Listed here are 7 crystals of space group Immm that contain sulfur with their lattice parameter b and shear modulus, as calculated with PBEsol in VASP.

```
crystal	b (Å)	shear modulus (GPa)
Cs2PtS2	7.36	18
Ba5Se4S	6.51	23
SnPb2Se2S	6.00	31
Pb3SeS2	5.98	32
Ca5Se4S	5.83	36
Mg5Se4S	5.40	46
Sc2TeS2	5.06	32
```

The shear modulus ranges from 18 GPa for Cs2PtS2 to 46 GPa for Mg5Se4S. On the whole, the shear modulus is lower where the lattice parameter b is larger. The shear modulus of Ca5Se4S is higher than that of Sc2TeS2 (36 GPa against 32 GPa), even though Ca5Se4S has the larger lattice parameter b (5.83 Å against 5.06 Å).